This table contains calculated maximum zone-centre phonon frequency without LO shift and formation energy for 13 crystals that contain ruthenium. Method: PBEsol. Program: Quantum ESPRESSO 7.5.

<table>
<tr><th>crystal</th><th>structure</th><th>max. phonon at Γ, no LO shift (cm⁻¹)</th><th>formation energy (eV/atom)</th></tr>
<tr><td>Al4CoPtRu2</td><td>P4/mmm</td><td>404.1</td><td>-0.7413</td></tr>
<tr><td>RuMoSi</td><td>half-Heusler</td><td>315.6</td><td>-0.2443</td></tr>
<tr><td>RuGe</td><td>P2_13</td><td>301.1</td><td>-0.3167</td></tr>
<tr><td>NiRuSi</td><td>half-Heusler</td><td>293.7</td><td>0.0460</td></tr>
<tr><td>RuO2</td><td>rutile</td><td>719.0</td><td>-1.1267</td></tr>
<tr><td>NbPtRu2</td><td>Heusler</td><td>148.7</td><td>0.0087</td></tr>
<tr><td>RuSi2</td><td>fluorite</td><td>264.3</td><td>-0.2980</td></tr>
<tr><td>TaAgRu2</td><td>Heusler</td><td>206.5</td><td>0.1394</td></tr>
<tr><td>Fe3RuSi4</td><td>R3</td><td>475.9</td><td>-0.6030</td></tr>
<tr><td>Ni2RuSi6</td><td>P-3m1</td><td>398.0</td><td>-0.4252</td></tr>
<tr><td>NiRuSi2</td><td>P2_1</td><td>436.9</td><td>-0.6757</td></tr>
<tr><td>ZrRuTe</td><td>half-Heusler</td><td>215.0</td><td>-0.7063</td></tr>
<tr><td>NiRu3</td><td>P-6m2</td><td>283.7</td><td>0.0686</td></tr>
</table>

The table shows a tendency for the formation energy to be lower in crystals whose maximum zone-centre phonon frequency without LO shift is higher. The tendency does not hold in every case. Compare RuMoSi and ZrRuTe: the former has the higher maximum zone-centre phonon frequency without LO shift (315.6 cm⁻¹ against 215.0 cm⁻¹), but its formation energy is higher (-0.2443 eV/atom against -0.7063 eV/atom). The maximum zone-centre phonon frequency without LO shift is highest for RuO2 (719.0 cm⁻¹) and lowest for NbPtRu2 (148.7 cm⁻¹).